# Calculated elastic constant C11, Young's modulus, Debye temperature and product of resistivity and mean free path of crystals that contain tin

We calculated the elastic constant C11, Young's modulus, Debye temperature and product of resistivity and mean free path of 12 crystals that contain tin with PBE, using VASP, and list them in the following table.

```
crystal     structure  C11 (GPa)  Young's modulus (GPa)  elastic Debye temperature (K)  resistivity × mean free path (×10⁻¹⁶ Ω m²)
FeRu2Sn       Heusler     289.75                    231                            393                                      14.269
Pt3Sn      Cu3Au type     266.14                    164                            243                                      32.327
TiCo2Sn       Heusler     239.77                    202                            419                                      26.913
CuRh2Sn       Heusler     224.92                    173                            332                                      13.771
NiCuSn         I4/mmm     147.51                    116                            299                                      10.248
MgCuSn   half-Heusler     107.05                     88                            302                                      11.079
Ag3Sn      Cu3Au type      98.96                     56                            184                                       9.694
MgAuSn   half-Heusler      96.56                     72                            213                                      12.647
LaSn3      Cu3Au type      80.59                     71                            211                                       9.929
Mg3Sn      Cu3Au type      77.42                     59                            301                                      10.904
La3Sn      Cu3Au type      66.05                     60                            193                                      11.726
AgSn3           P-6m2      60.03                     25                            124                                      10.011
```

Ag3Sn sits at the bottom of the product of resistivity and mean free path range with 9.694 ×10⁻¹⁶ Ω m², and Pt3Sn at the top with 32.327 ×10⁻¹⁶ Ω m². Across the table, a larger product of resistivity and mean free path and a higher Young's modulus generally occur together. La3Sn runs against this trend: its product of resistivity and mean free path is larger than that of NiCuSn (11.726 ×10⁻¹⁶ Ω m² against 10.248 ×10⁻¹⁶ Ω m²), yet its Young's modulus is lower (60 GPa against 116 GPa). Pt3Sn and FeRu2Sn likewise deviate from the trend. With 32.327 ×10⁻¹⁶ Ω m², the product of resistivity and mean free path of Pt3Sn is larger than the 14.269 ×10⁻¹⁶ Ω m² of FeRu2Sn, but the Young's modulus of Pt3Sn is lower: 164 GPa against 231 GPa.